# Yttrium-doped crystals: substitution energy and density of states near the Fermi level

VASP calculations at the PBE level gave the substitution energy and density of states near the Fermi level of 11 yttrium-doped crystals shown in the table.

```
crystal    crystal structure                                                              defect  substitution energy (eV)  DOS within 0.4 eV of the Fermi level (states/eV per atom)
ZrTiC2                  R-3m                                           Y-doped, cell of 28 atoms                      2.05                                                        0.2
HfNbC2                  Pmmm  Y-doped, +0.8% biaxial strain in the (100) plane, cell of 32 atoms                      1.77                                                        0.3
HfIr3             Cu3Au type                                           Y-doped, cell of 32 atoms                      1.63                                                        0.8
HfNb3C4                 R-3m                                           Y-doped, cell of 32 atoms                      1.56                                                        0.3
ZrWC                    P3m1                                           Y-doped, cell of 27 atoms                      1.44                                                        0.6
LaTe               rock salt                                           Y-doped, cell of 32 atoms                      0.63                                                        0.7
La2Au5Pd5              P-3m1                                           Y-doped, cell of 36 atoms                      0.39                                                        0.4
La4Bi3                 I-43d                                           Y-doped, cell of 28 atoms                      0.34                                                        1.0
LaIn3             Cu3Au type                                           Y-doped, cell of 32 atoms                      0.30                                                        0.4
ZrNi2            cubic Laves                                           Y-doped, cell of 24 atoms                      0.13                                                        1.0
Ba3N                P6_3/mcm                                           Y-doped, cell of 24 atoms                     −0.34                                                        0.9
```

A higher substitution energy usually goes together with a lower density of states near the Fermi level in this table. Y-doped HfIr3 has a higher substitution energy than Y-doped La2Au5Pd5 (1.63 eV against 0.39 eV), but its density of states near the Fermi level is higher (0.8 states/eV per atom against 0.4 states/eV per atom). The mean substitution energy is 1.71 eV for the 4 crystals that contain carbon and 0.44 eV for all other crystals in the table. Here the defects carry no charge, and the energies are calculated for atoms exchanged with the pure elements.